# Minimum direct gap and electron affinity computed for a set of films with (010) faces

We calculated the minimum direct gap and electron affinity of 11 films with (010) faces with PBE+rVV10L. The runs were done in VASP. The table below collects the results. Before computing these properties, we relaxed each structure with PBEsol.

```
crystal,crystal structure,film,minimum direct gap (eV),electron affinity (eV)
Ge2Sb2Te5(010),Cm,6.0 Å,0.53,3.81
AlGa2As3(010),Imm2,18.1 Å,1.16,4.25
SnPb5Se6(010),C2/m,12.9 Å,0.56,3.80
PbF2(010),Pnma,7.7 Å,4.35,2.23
Ca2SnO4(010),Pbam,9.7 Å,2.73,2.51
YIn2N3(010),Immm,4.8 Å,0.49,3.59
ScAlIn2N4(010),–,"8 Å, N at the surface",1.17,3.73
AlGaInAs3(010),Imm2,8.2 Å,1.17,4.06
Sc5Al5In10Sb4N16(010),–,"8 Å, Sb at the surface",0.91,4.42
ZrHfO4(010),Pc,15.1 Å,3.54,3.60
RbYCdAs2(010),Cmc2_1,22.5 Å,0.32,3.21
```

PbF2(010) has the largest minimum direct gap in the table, at 4.35 eV. RbYCdAs2(010) has the smallest, at 0.32 eV. In this set, the minimum direct gap does not follow the electron affinity in any clear way. YIn2N3(010) and ZrHfO4(010) nearly match in electron affinity (3.59 eV against 3.60 eV). In minimum direct gap they differ clearly (0.49 eV against 3.54 eV).